# Results for crystals of space group Pmmm that contain aluminium: volume per atom and electron–phonon coupling constant

The table below lists the volume per atom and electron–phonon coupling constant of 7 crystals of space group Pmmm that contain aluminium, as they were calculated with r2SCAN in the unnamed plane-wave code.

| crystal | volume per atom (Å³) | electron–phonon coupling λ |
|---|---|---|
| Al4CoNi2Cu | 11.9 | 0.307 |
| Al4CoNi2Rh | 12.0 | 0.233 |
| Al4CoNi2Ir | 12.1 | 0.239 |
| Al5Cu | 15.1 | 0.427 |
| TiAl3 | 16.0 | 0.303 |
| Al5Ag | 16.2 | 0.455 |
| Al3Ag | 16.4 | 0.454 |

- Of all the crystals listed, Al3Ag had the largest volume per atom and Al4CoNi2Cu the smallest.
- The electron–phonon coupling constant and the volume per atom went largely together: a larger electron–phonon coupling constant usually came with a larger volume per atom.
- One exception was Al4CoNi2Cu: its electron–phonon coupling constant was larger than that of Al4CoNi2Ir (0.307 against 0.239), yet its volume per atom, 11.9 Å³, was smaller than the 12.1 Å³ of Al4CoNi2Ir.